### Computed values for point defects in crystals that contain oxygen: defect formation energy and maximum gap near the Fermi level

Each row of the table is one of 13 point defects in crystals that contain oxygen. The defect formation energy and maximum gap near the Fermi level are given for each. The calculations used PBEsol and were run in VASP 6.6.1.

| crystal | crystal structure | defect | defect formation energy (eV) | max. gap near the Fermi level (eV) |
|---|---|---|---|---|
| Zn2Al3GaO8 | Cm | Al-on-Zn antisite (site 2 of 2), cell of 28 atoms | −1.90 | 2.6 |
| HfTiPb2O6 | Pmm2 | Ti-on-Pb antisite, cell of 30 atoms | −1.14 | 2.0 |
| ZrHfO4 | P2_1/m | Zr-on-Hf antisite, cell of 24 atoms | 0.30 | 4.2 |
| Cu7AgO4 | C2/m | Ag-on-Cu antisite (site 4 of 4), cell of 36 atoms | 0.64 | 0.5 |
| ZnCdO2 | Pmn2_1 | Cu interstitial, cell of 33 atoms | 1.79 | 0.2 |
| AlGaO3 | R-3 | Ga-on-Al antisite, cell of 40 atoms | 3.06 | 3.9 |
| ScNbSi2O8 | I-4m2 | Nb-on-Si antisite (site 2 of 2), cell of 36 atoms | 3.27 | 3.0 |
| LaYNb2O8 | C2 | La interstitial, cell of 25 atoms | 3.35 | 2.2 |
| YGaO3 | R32 | Ga-on-Y antisite, cell of 40 atoms | 3.82 | 2.9 |
| K4Br2O | I4/mmm | O vacancy, cell of 34 atoms | 4.42 | 0.8 |
| NaLiNb2O6 | R3 | O vacancy (4-fold site), cell of 39 atoms | 5.90 | 2.8 |
| Sr2TiO4 | Immm | Sr vacancy, −0.75% biaxial strain in the (100) plane, cell of 34 atoms | 8.39 | 2.1 |
| ZrO2 | I4_1/amd | Zr vacancy, cell of 29 atoms | 17.94 | 3.4 |

In this table, knowing the defect formation energy of a crystal tells you little about its maximum gap near the Fermi level. The two are not clearly linked. For the Zr-on-Hf antisite in ZrHfO4 the maximum gap near the Fermi level is 4.2 eV. No crystal in the table goes above that. For the Cu interstitial in ZnCdO2 it is 0.2 eV, and none goes below.

The defects are neutral. Their energies are for atoms exchanged with the pure elements.